The table below contains 10 crystals that contain indium, together with their volume per atom and density as calculated in VASP with PBEsol. Unlike the other columns, the mean atomic mass is not calculated but taken from the formula.

```
crystal     structure  mean atomic mass (u)  volume per atom (Å³)  density (g/cm³)
InBi3Se2O4       Amm2                 96.37                  17.7             9.03
In3Cu2Au        P-3m1                111.42                  19.5             9.51
ScInCd2O5    P6_3/mmc                 51.62                  14.3             5.98
In3Ag2Au         Fmm2                126.19                  20.6            10.16
In3NiAu2         P3m1                132.85                  20.3            10.89
InCo        CsCl type                 86.88                  14.5             9.92
InAuSn2         P-3m1                137.30                  25.7             8.88
In7Sb2As4P        R3m                 98.42                  29.6             5.52
Sr2VInO6       P4/mmm                 43.70                  12.7             5.70
ScGa2InN4        P2/m                 44.41                  10.7             6.92
```

Of all crystals listed, In7Sb2As4P has the largest volume per atom (29.6 Å³), while ScGa2InN4 has the smallest (10.7 Å³). The mean atomic mass broadly follows the volume per atom: where the volume per atom is larger, the mean atomic mass is mostly higher too. An exception is found in In7Sb2As4P and In3NiAu2: although the volume per atom of In7Sb2As4P is larger (29.6 Å³ against 20.3 Å³), its mean atomic mass is lower than that of In3NiAu2 (98.42 u against 132.85 u).